**Poisson's ratio, shear modulus, density and Debye temperature of crystals that contain cobalt**

The table lists the Poisson's ratio, shear modulus, density and Debye temperature of 7 crystals that contain cobalt, calculated with MACE-MPA-0 in MACE.

```
crystal,Poisson's ratio,shear modulus (GPa),density (g/cm³),elastic Debye temperature (K)
CoNi6Sn (P4/mmm),0.300,86,9.23,445
Co9Cu (Amm2),0.302,85,8.99,460
V7Co (I4/mmm),0.378,54,6.65,409
Al8CoNiIr2 (C222),0.218,53,6.55,377
Al8Co2NiPt (P422),0.310,51,5.60,411
CoCu2Ag (P6/mmm),0.327,34,7.34,283
MgCd2Co3O6 (P3m1),0.400,25,5.28,309
```

Crystals with a higher shear modulus mostly have a higher density as well. An exception: Al8CoNiIr2, with a higher shear modulus than CoCu2Ag (53 GPa against 34 GPa), has a density of 6.55 g/cm³, which is lower than the 7.34 g/cm³ of CoCu2Ag. In the table, CoNi6Sn has the highest density, at 9.23 g/cm³, and MgCd2Co3O6 has the lowest density, at 5.28 g/cm³.